# Calculated densities of states near the Fermi level of crystals that contain copper

The densities of states near the Fermi level shown below were not measured but calculated, with PBEsol in Quantum ESPRESSO, for 8 crystals that contain copper. The geometry of each crystal was taken from a previous relaxation, which used PBE as its method. One column needs no calculation at all: the mean atomic mass comes straight from the formula of each crystal.

```
crystal     structure  DOS within 0.2 eV of the Fermi level (states/eV per atom)  mean atomic mass (u)
CuPdIr4        P4/mmm                                                       1.42                   156
CsCuCl3      P6_3/mmc                                                       0.84                    61
TlCu2S2        I4/mmm                                                       0.59                    79
CdCu2O3         I-4m2                                                       0.52                    48
CoCuSi2        Pmn2_1                                                       0.39                    45
LiCu             R-3m                                                       0.34                    35
In2NiCu2Ag      P-6m2                                                       0.33                    87
AlCu2Pt2       I4/mmm                                                       0.22                   109
```

If we sort the table by density of states near the Fermi level, CuPdIr4 comes out on top with 1.42 states/eV per atom, and AlCu2Pt2 sits at the bottom with 0.22 states/eV per atom. It is worth checking whether the mean atomic mass and the density of states near the Fermi level are related, but in this table there is no clear connection between them.